Here you find 10 films with (010) faces with their electron affinity, band gap and ionisation energy, all calculated with vdW-DF using SIESTA. I took crystal structures that had already been relaxed with PBEsol.

| crystal | crystal structure | film | electron affinity (eV) | band gap (eV) | ionisation energy (eV) |
|---|---|---|---|---|---|
| YVPb2O6(010) | Amm2 | 9.3 Å | 3.593 | 2.43 | 6.0 |
| Ta2O5(010) | Pmmn | 6.5 Å | 3.486 | 1.94 | 5.4 |
| Al3GaS6(010) | Cm | 3.6 Å | 3.846 | 1.68 | 5.5 |
| AlGa3SbAs3(010) | Cm | 4.1 Å | 3.470 | 1.63 | 5.1 |
| AlGaSe3(010) | Cm | 3.8 Å | 4.010 | 1.01 | 5.0 |
| Al2CdSnSb4(010) | Cm | 4.5 Å | 3.856 | 1.00 | 4.9 |
| SiGe3H(010) | – | 13 Å, H-capped, H at the surface | 3.968 | 0.52 | 4.5 |
| SiGe3Cl(010) | – | 13 Å, H-capped, Cl at the surface | 5.406 | 0.41 | 5.8 |
| SiGe3Br(010) | – | 13 Å, H-capped, Br at the surface | 4.889 | 0.37 | 5.3 |
| SiGe3F(010) | – | 13 Å, H-capped, F at the surface | 6.775 | 0.36 | 7.1 |

A larger band gap tends to come with a smaller electron affinity here, although the pattern is not strict. There are exceptions, such as YVPb2O6(010) and AlGa3SbAs3(010): YVPb2O6(010) has the larger band gap (2.43 eV against 1.63 eV), yet its electron affinity is larger (3.593 eV against 3.470 eV).